# Table of maximum zone-centre phonon frequency without LO shift, volume per atom and Debye temperature for a set of crystals that contain scandium

The following table gives calculated values for 17 crystals that contain scandium. The maximum zone-centre phonon frequency without LO shift, volume per atom and Debye temperature were computed with rigid-ion Morse, and all runs were performed with LAMMPS.

| crystal | structure | max. phonon at Γ, no LO shift (cm⁻¹) | volume per atom (Å³) | elastic Debye temperature (K) |
|---|---|---|---|---|
| Sc2O3 | R-3c | 755.02 | 11.7 | 737.35 |
| Mg2Sc3AlO8 | R-3m | 791.79 | 11.4 | 672.09 |
| Mg4ScAlO7 | P6_3/mmc | 796.09 | 11.4 | 583.62 |
| SrSc2TiO6 | Imm2 | 829.34 | 12.5 | 541.01 |
| SrSc2ZrO6 | Pmc2_1 | 831.43 | 12.2 | 591.67 |
| ScAlO3 | cubic perovskite | 834.71 | 10.0 | 805.33 |
| Sc2ZnSiO6 | P2_1/c | 852.81 | 9.9 | 696.98 |
| Sc2SnO5 | Cmcm | 860.39 | 13.4 | 557.57 |
| MgSc2O4 | R3m | 867.32 | 12.5 | 566.70 |
| BaSc2TiO6 | Imm2 | 871.50 | 12.9 | 506.31 |
| ScAlO3 | P4/mbm | 874.94 | 9.9 | 820.88 |
| Sc2ZnO4 | R3m | 882.52 | 12.4 | 524.58 |
| Sc2ZrO5 | Cmc2_1 | 893.90 | 13.7 | 606.55 |
| Mg2ScAl3O8 | R-3m | 902.61 | 10.1 | 726.44 |
| Sc2Sn2O7 | Fd-3m | 904.62 | 12.2 | 602.47 |
| Sc2SiGeO7 | Cm | 1040.83 | 12.1 | 627.07 |
| Li2Sc2SiGe3O12 | P1 | 1043.85 | 12.0 | 561.93 |

The table shows a tendency for the Debye temperature to decrease as the volume per atom increases, though not without exceptions. This does not hold for Sc2ZrO5 and Sc2ZnO4. The volume per atom is 13.7 Å³ for Sc2ZrO5 and 12.4 Å³ for Sc2ZnO4, while the Debye temperature is 606.55 K and 524.58 K, so the Debye temperature of Sc2ZrO5 is higher. A distinction can be drawn between the 5 crystals that contain aluminium, with a mean Debye temperature of 721.67 K, and the rest, with 593.35 K. Among all entries, the Debye temperature is highest for ScAlO3 (P4/mbm), with 820.88 K, and lowest for BaSc2TiO6, with 506.31 K.